Point defects in crystals that contain selenium: maximum shift of a host atom and gap between filled and empty levels

Below you will find 14 point defects in crystals that contain selenium, together with their maximum shift of a host atom and gap between filled and empty levels. These numbers were calculated using VASP and PBE+D3(BJ).

| crystal | crystal structure | defect | max. shift of a host atom (Å) | gap between filled and empty levels (eV) |
|---|---|---|---|---|
| WMoSe4 | P-3m1 | W-on-Mo antisite, cell of 36 atoms | 0.00 | 0.805 |
| WMoSe3S | P3m1 | W-on-Mo antisite, cell of 24 atoms | 0.01 | 0.720 |
| WMoSeS3 | P3m1 | S-on-Se antisite, cell of 24 atoms | 0.02 | 0.791 |
| ZrSnSeS3 | P3m1 | Zr-on-Sn antisite, cell of 24 atoms | 0.02 | 0.041 |
| Ga4Te2SeS | P3m1 | S-on-Se antisite, cell of 32 atoms | 0.04 | 0.210 |
| WSeS | P3m1 | S vacancy (site 2 of 4), cell of 35 atoms | 0.04 | 0.532 |
| Mo2TeSe2S | P2_1/m | Te vacancy, cell of 23 atoms | 0.10 | 0.182 |
| MoTeSe | P-6m2 | Mo vacancy (next to 6 Te), cell of 23 atoms | 0.11 | 0.000 |
| BiSb3Te4Se2 | R3m | Se-on-Sb antisite (site 3 of 3), cell of 30 atoms | 0.19 | 0.000 |
| Bi2Te2Se | R3m | Bi vacancy (next to 3 Se and 3 Te), cell of 34 atoms | 0.20 | 0.000 |
| Sb2SeSI2 | Pmn2_1 | Li interstitial, cell of 25 atoms | 0.24 | 0.000 |
| Bi6Te5Se | P3m1 | N interstitial, cell of 37 atoms | 0.62 | 0.000 |
| Mg3H4Se5 | P-3m1 | Cu interstitial, cell of 37 atoms | 1.62 | 0.000 |
| BiSbTe2Se | R3m | Bi interstitial, cell of 31 atoms | 3.58 | 0.000 |

There is a tendency here: the larger the maximum shift of a host atom, the smaller the gap between filled and empty levels. It does not hold for every pair. Compared with the Zr-on-Sn antisite in ZrSnSeS3, the S-on-Se antisite in Ga4Te2SeS has the larger maximum shift of a host atom (0.04 Å against 0.02 Å), yet its gap between filled and empty levels of 0.210 eV is larger than the 0.041 eV of the Zr-on-Sn antisite in ZrSnSeS3. Splitting the table in two is useful here: the 3 crystals that contain antimony average 1.34 Å in maximum shift of a host atom, and the others average 0.25 Å.